## Crystals that contain gallium: elastic constant C13 and shear modulus

This page collects 13 crystals that contain gallium together with their elastic constant C13 and shear modulus, which we calculated with MACE-MPA-0+D3(BJ) using MACE 0.3.16.

| crystal | structure | C13 (GPa) | shear modulus (GPa) |
|---|---|---|---|
| GaInTe2 | R3m | 10.77 | 16 |
| GaTe | P6_3mc | 13.81 | 20 |
| GaInSb2 | P3m1 | 27.09 | 21 |
| Ga2SeS | P3m1 | 9.33 | 22 |
| AlGa2Sb3 | P3m1 | 31.75 | 26 |
| Ga5AsP4 | R3m | 47.86 | 40 |
| AlGaAg2O4 | R-3m | 72.12 | 61 |
| YGaO3 | R32 | 120.29 | 62 |
| LuGaO3 | R3c | 97.74 | 68 |
| ScGaO3 | R-3 | 119.58 | 77 |
| Sc4Al2GaInO12 | R3 | 107.22 | 89 |
| Al5GaN6 | P3m1 | 90.54 | 109 |
| ScAlGaN3 | P3m1 | 111.14 | 123 |

The elastic constant C13 ranges from 9.33 GPa for Ga2SeS up to 120.29 GPa for YGaO3. Crystals with a higher elastic constant C13 mostly have a higher shear modulus as well, although the trend is not strict. The tendency does not hold for YGaO3 and Al5GaN6. Although the elastic constant C13 of YGaO3 is higher (120.29 GPa against 90.54 GPa), its shear modulus is lower than that of Al5GaN6 (62 GPa against 109 GPa).